# Calculated maximum gap near the Fermi level, distance to the site's neighbours and change in volume per atom of point defects in crystals that contain gallium

The following table brings together 20 point defects in crystals that contain gallium, with maximum gap near the Fermi level, distance to the site's neighbours and change in volume per atom for each, as calculated with r2SCAN in the unnamed program.

\begin{tabular}{lrrrrr}
\hline
crystal & crystal structure & defect & max. gap near the Fermi level (eV) & mean distance to neighbours (Å) & change in volume (\%) \\
\hline
ZnGa2O4 & spinel & Bi-doped, cell of 28 atoms & 2.1 & 2.201 & 6.7 \\
Ga3As2P & I-4m2 & Ge-doped, cell of 30 atoms & 1.3 & 2.409 & 0.1 \\
GaP & zinc blende & Cr-doped, cell of 54 atoms & 0.7 & 2.351 & 0.0 \\
AlGa2Sb3 & C222\_1 & 25\% Mg & 0.7 & 2.773 & 2.5 \\
Ga3B4P7 & I-4m2 & 25\% Sn & 0.3 & 2.532 & 13.0 \\
MgGa2O4 & Imma & In-doped, cell of 56 atoms & 3.3 & 2.040 & 1.5 \\
Sc3GaO6 & R-3 & Pb-doped, cell of 40 atoms & 2.2 & 2.291 & 3.9 \\
Ti2GaPt2Sb & I-42d & Sc-doped, cell of 24 atoms & 0.9 & 2.919 & 1.2 \\
LuGaO3 & P6\_3cm & Sn-doped, cell of 30 atoms & 2.7 & 2.254 & 0.3 \\
GaAlSb2 & R3m & Zn-doped, cell of 28 atoms & 0.6 & 2.623 & -0.5 \\
Sc3GaN4 & R-3m & C-doped, cell of 32 atoms & 0.7 & 2.197 & 0.8 \\
AlGaIn2As2P2 & Fmm2 & Pb-doped, cell of 32 atoms & 0.5 & 2.733 & 2.9 \\
Ga4SbAsP2 & Amm2 & Ge-doped, cell of 32 atoms & 0.5 & 2.453 & 0.0 \\
GaN & rock salt & 6.25\% Co & 1.0 & 2.059 & -1.0 \\
GaIn3P4 & Amm2 & 12.5\% Se & 0.6 & 2.662 & 3.2 \\
GaCuSe2 & I-42d & 25\% Cd & 0.3 & 2.640 & 6.9 \\
Ga2AsP & P-4m2 & 12.5\% Hg & 0.8 & 2.521 & 2.6 \\
GaAs & zinc blende & P-doped, cell of 32 atoms & 0.3 & 2.527 & 1.0 \\
MnGa2Se4 & I-4 & Al-doped, cell of 35 atoms & 1.6 & 2.424 & -0.5 \\
Sc2AlGaO6 & Cm & 12.5\% Mg & 2.9 & 1.954 & -0.3 \\
\hline
\end{tabular}

The distance to the site's neighbours and the maximum gap near the Fermi level tend to pull in opposite directions: where the distance to the site's neighbours is larger, the maximum gap near the Fermi level is usually smaller. The comparison between Sc-doped Ti2GaPt2Sb and Ge-doped Ga4SbAsP2 breaks the pattern. The distance to the site's neighbours is 2.919 Å for Sc-doped Ti2GaPt2Sb and 2.453 Å for Ge-doped Ga4SbAsP2, but the maximum gap near the Fermi level of Sc-doped Ti2GaPt2Sb, 0.9 eV, is larger than the 0.5 eV found for Ge-doped Ga4SbAsP2. Taken as a group, the 5 crystals that contain oxygen reach an average distance to the site's neighbours of 2.148 Å, whereas the rest average 2.522 Å.